Crystals of the NiAs type: calculated density and Fermi velocity

Here we look at 14 crystals of the NiAs type. Their density and Fermi velocity, given in the table, come from calculations with WC carried out in Quantum ESPRESSO.

\begin{tabular}{lrr}
\hline
crystal & density (g/cm³) & mean Fermi velocity (×10⁵ m/s) \\
\hline
IrPb & 15.9 & 5.9 \\
PtB & 15.7 & 5.6 \\
PtPb & 15.2 & 7.8 \\
PtBi & 14.7 & 8.9 \\
PtSn & 12.9 & 9.5 \\
RhPb & 12.7 & 7.4 \\
PdPb & 12.1 & 8.0 \\
CdAu & 11.9 & 11.3 \\
AuSn & 11.6 & 11.4 \\
NbTe & 8.0 & 4.0 \\
BeTe & 6.0 & 5.5 \\
CoSi & 6.0 & 5.4 \\
BAs & 5.8 & 11.3 \\
SiGe & 4.7 & 11.2 \\
\hline
\end{tabular}

Of all the crystals in the table, IrPb has the highest density, 15.9 g/cm³, and SiGe the lowest, 4.7 g/cm³. Sorting the crystals by Fermi velocity leaves the density scattered, so within this table the two are not clearly related. If we split the table, the 4 crystals that contain platinum come to a mean density of 14.6 g/cm³, and the remaining ones to 9.5 g/cm³.